Crystals of the ReO3 type: calculated lattice parameter a, band gap and density

Listed below are the calculated lattice parameter a, band gap and density of 8 crystals of the ReO3 type. The calculations were done with PBEsol in GPAW.

| crystal | a (Å) | band gap (eV) | density (g/cm³) |
|---|---|---|---|
| AlF3 | 3.63 | 7.430 | 2.92 |
| ScF3 | 4.02 | 6.231 | 2.60 |
| ScCl3 | 4.92 | 2.605 | 2.11 |
| ScBr3 | 5.23 | 1.867 | 3.31 |
| FeCl3 | 4.68 | 0.685 | 2.62 |
| OsO3 | 3.72 | 0.000 | 7.70 |
| WS3 | 4.64 | 0.000 | 4.66 |
| FeF3 | 3.88 | 0.000 | 3.20 |

In most cases, a larger band gap goes together with a lower density. The trend does not hold for AlF3 and ScCl3. Although AlF3 has the larger band gap of the two (7.430 eV against 2.605 eV), its density is higher than that of ScCl3 (2.92 g/cm³ against 2.11 g/cm³). The band gap decreases at each step of the series ScF3 6.231 eV, ScCl3 2.605 eV, ScBr3 1.867 eV, in which one element moves down its group while the rest stays the same. Averaged over the 3 crystals that contain fluorine, the band gap is 4.554 eV. For the others, the mean is 1.031 eV.